Table of mean nearest-neighbour distance and density for crystals that contain nickel

This table gives calculated mean nearest-neighbour distance and density for 11 crystals that contain nickel. The method is PET-OMat-S, and the calculations were done in UPET. The mean atomic mass is given for reference. It is derived from the formula, not computed.

```
crystal        structure  mean nearest-neighbour distance (Å)  mean atomic mass (u)  density (g/cm³)
Ni2HgSn             P6mm                                 2.63                109.17            10.31
Ni2PdPtSi2          P3m1                                 2.35                 79.18             9.78
Al4NiPtRu2        P4/mmm                                 2.58                 70.48             8.68
Zn2NiCu           P4/mmm                                 2.57                 63.25             8.44
TiGaNi2          Heusler                                 2.55                 58.74             7.67
Mn2FeCo2Ni2Cu       P4mm                                 2.46                 58.06             8.25
TiCoNiCu            P4mm                                 2.49                 57.26             7.81
NbNiSi2            I-4m2                                 2.52                 51.94             6.34
MnNi2Si           P4/mmm                                 2.43                 50.10             7.12
NiSi            P6_3/mmc                                 2.23                 43.39             4.72
AlNiO3               R-3                                 1.90                 26.73             4.77
```

Ni2HgSn has the highest density in the table, 10.31 g/cm³. The lowest density belongs to NiSi, at 4.72 g/cm³. Crystals with a higher mean atomic mass tend to have a higher density as well. TiGaNi2 and Mn2FeCo2Ni2Cu go against this. Although TiGaNi2 has the higher mean atomic mass of the two (58.74 u and 58.06 u), its density of 7.67 g/cm³ is lower than the 8.25 g/cm³ of Mn2FeCo2Ni2Cu. The volume per atom explains the difference. For TiGaNi2 it is 12.7 Å³, for Mn2FeCo2Ni2Cu it is 11.7 Å³. That is enough to make TiGaNi2 the less dense crystal, even with its heavier atoms.

Calculations of this kind do not show whether all of these crystals can be made. Some of them exist only on paper.